This table covers 9 films with (11-20) faces that contain phosphorus. For each, the electron affinity, ionisation energy and band gap were computed with HSEsol. VASP was used. A separate method, PBEsol, was used earlier to relax the structures.

```
crystal,crystal structure,film,electron affinity (eV),ionisation energy (eV),band gap (eV)
Al2InAsP2(11-20),P3m1,6.0 Å,4.8,5.91,1.072
Al2PN(11-20),P3m1,3.5 Å,2.9,6.42,3.556
AlInP2(11-20),R3m,8.0 Å,3.9,6.00,2.052
Al2InP3(11-20),P3m1,4.0 Å,3.5,6.33,2.807
Ga3SbAsP(11-20),P3m1,6.1 Å,4.7,5.44,0.726
GaInBP3(11-20),P3m1,5.6 Å,4.8,5.41,0.582
In3As2P(11-20),P3m1,4.3 Å,3.4,5.62,2.207
In4AsP3(11-20),–,"10 Å, As at the surface",4.0,5.53,1.509
Mg3P2(11-20),P-3m1,12.4 Å,3.1,4.71,1.586
```

The band gap ranges from 0.582 eV for GaInBP3(11-20) to 3.556 eV for Al2PN(11-20). When the crystals are compared, a larger electron affinity is usually matched by a smaller band gap. One exception is Al2InP3(11-20) compared with Mg3P2(11-20): Al2InP3(11-20) has the larger electron affinity of the two (3.5 eV against 3.1 eV), yet its band gap is larger (2.807 eV against 1.586 eV). Of these crystals, 4 contain aluminium. Their mean band gap is 2.372 eV. For the others, it is 1.322 eV.